Below are 8 crystals with the rock-salt structure with their volume per atom and band gap. We computed them with vdW-DF-cx, using SIESTA 5.4.2. The mean atomic mass was not computed. It is taken from each formula.

```json
[
  {"crystal": "CaS", "mean atomic mass (u)": 36.07, "volume per atom (Å³)": 22.742, "band gap (eV)": 2.3},
  {"crystal": "BaS", "mean atomic mass (u)": 84.70, "volume per atom (Å³)": 32.349, "band gap (eV)": 2.2},
  {"crystal": "CuSe", "mean atomic mass (u)": 71.26, "volume per atom (Å³)": 17.065, "band gap (eV)": 0.0},
  {"crystal": "InSb", "mean atomic mass (u)": 118.29, "volume per atom (Å³)": 28.235, "band gap (eV)": 0.0},
  {"crystal": "LiH", "mean atomic mass (u)": 3.97, "volume per atom (Å³)": 8.319, "band gap (eV)": 3.1},
  {"crystal": "LuBi", "mean atomic mass (u)": 191.97, "volume per atom (Å³)": 29.142, "band gap (eV)": 0.0},
  {"crystal": "MgS", "mean atomic mass (u)": 28.18, "volume per atom (Å³)": 18.024, "band gap (eV)": 2.8},
  {"crystal": "SrS", "mean atomic mass (u)": 59.84, "volume per atom (Å³)": 27.151, "band gap (eV)": 2.4}
]
```

The band gap follows no single direction down the group. The values are MgS 2.8 eV, CaS 2.3 eV, SrS 2.4 eV, BaS 2.2 eV. A higher mean atomic mass tends to go with a smaller band gap. Compare BaS and CuSe. BaS has a higher mean atomic mass (84.70 u, against 71.26 u for CuSe), but a larger band gap (2.2 eV, against 0.0 eV).